Point defects in crystals that contain tellurium: calculated gap between filled and empty levels and defect formation energy

The following table gives calculated gap between filled and empty levels and defect formation energy for 11 point defects in crystals that contain tellurium. The calculations used PBE and were carried out in the unnamed plane-wave code.

| crystal | crystal structure | defect | gap between filled and empty levels (eV) | defect formation energy (eV) |
|---|---|---|---|---|
| Zn4Te2SeS | Cm | O interstitial, cell of 33 atoms | 1.0 | -0.226 |
| ZnCd3Te2Se2 | P3m1 | Te-on-Se antisite (next to 3 Cd and 1 Zn), cell of 32 atoms | 0.1 | 0.464 |
| Hg2TeSe | P-4m2 | H interstitial, cell of 33 atoms | 0.0 | 0.599 |
| CrAgTe2 | R3m | Te-on-Cr antisite, cell of 28 atoms | 0.0 | 1.399 |
| Zn3Hg3Te2Se3S | P31m | Hg interstitial, cell of 37 atoms | 0.1 | 1.541 |
| CaTe | rock salt | Cu interstitial, cell of 33 atoms | 0.0 | 1.632 |
| Bi3SbTe6 | – | Te vacancy (site 3 of 6), sheet, cell of 19 atoms | 0.2 | 1.702 |
| Cd2TeSe | P-4m2 | Se vacancy, cell of 31 atoms | 1.0 | 2.503 |
| Cd3Te2Se | P3m1 | Cd-on-Se antisite, cell of 24 atoms | 0.1 | 2.808 |
| Zn5TeSe3S | Imm2 | Se vacancy (site 2 of 3), cell of 29 atoms | 1.3 | 3.471 |
| ZrGeTe4 | Cmc2_1 | Ge-on-Zr antisite, cell of 36 atoms | 0.0 | 3.618 |

The defect formation energy spans a range from -0.226 eV for the O interstitial in Zn4Te2SeS up to 3.618 eV for the Ge-on-Zr antisite in ZrGeTe4. In this table, gap between filled and empty levels and defect formation energy show no clear relation to each other.

The pure elements serve as the source and sink for exchanged atoms, and all defects are neutral.